**Calculated values: band gap and electron affinity of single layers**

The table lists the band gap and electron affinity of 11 single layers, calculated with LDA in VASP. A relaxation with r2SCAN+D3(BJ) preceded these calculations and supplied the crystal structures.

```
crystal,band gap (eV),electron affinity (eV)
ZrSnS4,0.19,6.52
HfTiS4,0.34,5.89
ZrHf3Se3S5,0.62,5.47
Bi4Sb2Te9,0.69,4.69
As2Se3,0.62,4.67
GeBiTe3,0.96,4.51
ThTe2I2,1.41,4.27
IrBr3,1.67,4.22
SiSbTe3,1.00,4.21
PbI2,2.37,4.19
GaSe,1.91,4.10
```

The electron affinity is largest for ZrSnS4, with 6.52 eV, and smallest for GaSe, with 4.10 eV. A larger electron affinity tends to go with a smaller band gap, although not in every case. One departure from the trend concerns Bi4Sb2Te9 and As2Se3. The electron affinity is 4.69 eV for Bi4Sb2Te9 and 4.67 eV for As2Se3, while the band gap is 0.69 eV and 0.62 eV respectively, so the band gap of Bi4Sb2Te9 is larger.